Each of the 10 crystals of three elements in the table has its isotopically pure lattice thermal conductivity at 300 K, formation energy and shear modulus from a calculation with PET-OMat-S, run in UPET 0.3.1.

| crystal | lattice thermal conductivity at 300 K, single isotopes (W/(m K)) | formation energy (eV/atom) | shear modulus (GPa) |
|---|---|---|---|
| GaAlN2 (Pmn2_1) | 121 | -0.988 | 117.89 |
| GaBP2 (P-4m2) | 77 | -0.196 | 75.78 |
| HfPtSi (half-Heusler) | 23 | -1.016 | 74.32 |
| FeSeS (P2/m) | 23 | -0.396 | 101.35 |
| HfNiSn (half-Heusler) | 17 | -0.634 | 77.99 |
| FeSeS (P2_12_12) | 17 | -0.405 | 101.69 |
| Ga6SbP5 (P3m1) | 17 | -0.326 | 40.73 |
| Ga5In3Sb8 (I-4m2) | 9 | -0.115 | 22.31 |
| BaCd2P2 (P-3m1) | 4 | -0.594 | 29.96 |
| Ba2PI (R-3m) | 1 | -1.496 | 12.90 |

GaAlN2 has the highest isotopically pure lattice thermal conductivity at 300 K in the table, 121 W/(m K), and Ba2PI has the lowest, at 1 W/(m K). Crystals with a higher shear modulus mostly have a higher isotopically pure lattice thermal conductivity at 300 K as well. Compare FeSeS (P2_12_12) with GaBP2: a higher shear modulus for FeSeS (P2_12_12) (101.69 GPa against 75.78 GPa) comes with a lower isotopically pure lattice thermal conductivity at 300 K (17 W/(m K) against 77 W/(m K)).